For 7 films with (001) faces, we calculated the electron affinity and ionisation energy with PBE, using PySCF. The results are collected in the table.

| crystal | crystal structure | film | electron affinity (eV) | ionisation energy (eV) |
|---|---|---|---|---|
| Sr3Ca2O5(001) | – | 13 Å, Ca at the surface | 1.203 | 4.183 |
| BaS(001) | rock salt | 16.1 Å | 1.988 | 4.163 |
| Ge(001) | diamond | 5.8 Å, H-capped | 2.979 | 4.797 |
| PbS(001) | rock salt | 12.1 Å | 3.192 | 4.512 |
| Sr3Mn2O5(001) | – | 13 Å, Mn at the surface | 4.426 | 5.078 |
| PdAs2(001) | Pa-3 | 6.1 Å | 4.609 | 4.667 |
| SnS2(001) | Fd-3m | 13.2 Å | 5.354 | 6.113 |

In most cases, the crystals whose ionisation energy is higher are also those whose electron affinity is larger. Not every pair fits. Take Sr3Ca2O5(001) (ionisation energy 4.183 eV, electron affinity 1.203 eV) and BaS(001) (ionisation energy 4.163 eV, electron affinity 1.988 eV): Sr3Ca2O5(001) has the higher ionisation energy, yet its electron affinity is smaller. The ionisation energy ranges from 4.163 eV for BaS(001) to 6.113 eV for SnS2(001).